Below you will find elastic constant C13 and Poisson's ratio of 12 crystals that contain phosphorus. The numbers come from MACE-MPA-0 calculations run in MACE.

```
crystal     structure  C13 (GPa)  Poisson's ratio
GaInP2         P4/mmm      42.87           0.2873
Al2PN            R-3m      74.85           0.3609
AlIn2As2P        P3m1      35.80           0.3176
BaZrPI            R3m      25.41           0.2710
Al4Sb2AsP         I-4      52.61           0.2898
Al4As3P         I-42m      72.21           0.3102
Ga2In3AsP4        R3m      38.61           0.3016
Ga3BP2N2        P-4m2      72.66           0.2652
YPbPTe         P4/mmm      20.78           0.2981
CsTi2P2        I4/mmm      17.01           0.2742
AlB3P2N2         P3m1      84.47           0.2928
Al3CuP2Se2      P-4m2      61.15           0.3120
```

For Poisson's ratio, the range runs from 0.2652 for Ga3BP2N2 up to 0.3609 for Al2PN. We could not find any clear link between Poisson's ratio and elastic constant C13 in these results. Look at Al4Sb2AsP and AlB3P2N2: with Poisson's ratio at 0.2898 and 0.2928 they are close, yet the elastic constant C13 is 52.61 GPa for one and 84.47 GPa for the other.